Table of Debye temperature, estimated Vickers hardness, Poisson's ratio and bulk modulus for a set of crystals of three elements

This report covers 8 crystals of three elements. Their Debye temperature, estimated Vickers hardness, Poisson's ratio and bulk modulus were obtained from PBEsol calculations carried out in the unnamed plane-wave code and are given in the following table.

| crystal | structure | elastic Debye temperature (K) | estimated Vickers hardness (GPa) | Poisson's ratio | bulk modulus (GPa) |
|---|---|---|---|---|---|
| B3P2N | Cmc2_1 | 1221 | 29.9 | 0.15 | 213.7 |
| Ga3In2N5 | C2 | 495 | 12.1 | 0.29 | 164.5 |
| Al5As2P3 | I-4m2 | 458 | 6.5 | 0.27 | 80.9 |
| Ga5SbAs4 | Imm2 | 313 | 6.0 | 0.24 | 64.4 |
| Al5InAs6 | Pmm2 | 348 | 5.6 | 0.27 | 69.3 |
| GaIn3P4 | Pm | 317 | 5.3 | 0.28 | 70.0 |
| In5AsP4 | I-4 | 281 | 4.7 | 0.29 | 64.5 |
| In6SbP5 | P3m1 | 261 | 4.1 | 0.30 | 60.6 |

The highest Poisson's ratio in the table belongs to In6SbP5 (0.30), the lowest to B3P2N (0.15). Where the estimated Vickers hardness is higher, the Poisson's ratio is usually lower.

One departure from the trend concerns Ga3In2N5 and Al5InAs6. With an estimated Vickers hardness of 12.1 GPa, Ga3In2N5 lies above Al5InAs6 at 5.6 GPa, but its Poisson's ratio, 0.29, is higher than that of Al5InAs6, 0.27. For the 5 entries that contain indium, the mean Poisson's ratio amounts to 0.29, as against 0.22 for the remainder.